## Computed change in volume per atom and distance to the site's neighbours across a set of point defects in crystals that contain gallium

All values of change in volume per atom and distance to the site's neighbours in this table come from PBE calculations performed with VASP on 9 point defects in crystals that contain gallium.

```
crystal       crystal structure                      defect  change in volume (%)  mean distance to neighbours (Å)
Mn6Ga2CN                 P4/mmm                    16.7% Cu                  2.99                             1.94
GaAlP2                   Pmc2_1  Mg-doped, cell of 32 atoms                  1.01                             2.50
Ga3AsPN                    P3m1  Si-doped, cell of 24 atoms                  0.35                             2.36
Al2Ga2Sb2AsP                 Pm                    12.5% Si                  0.03                             2.54
GaInP2                      R3m                      25% Zn                 -0.69                             2.41
AlGaIn2N4                   I-4  Si-doped, cell of 32 atoms                 -0.79                             1.80
Ga3InN4                   P-43m  Zn-doped, cell of 32 atoms                 -1.80                             2.03
Ga2InAs3                   P3m1   C-doped, cell of 36 atoms                 -3.69                             2.16
GaInSb2                    P3m1                    12.5% Si                 -4.04                             2.53
```

With 2.54 Å, Al2Ga2Sb2AsP with 12.5% Si shows the largest distance to the site's neighbours in the table, while the smallest distance to the site's neighbours, 1.80 Å, belongs to Si-doped AlGaIn2N4. Within this set, the distance to the site's neighbours does not follow the change in volume per atom in any obvious way.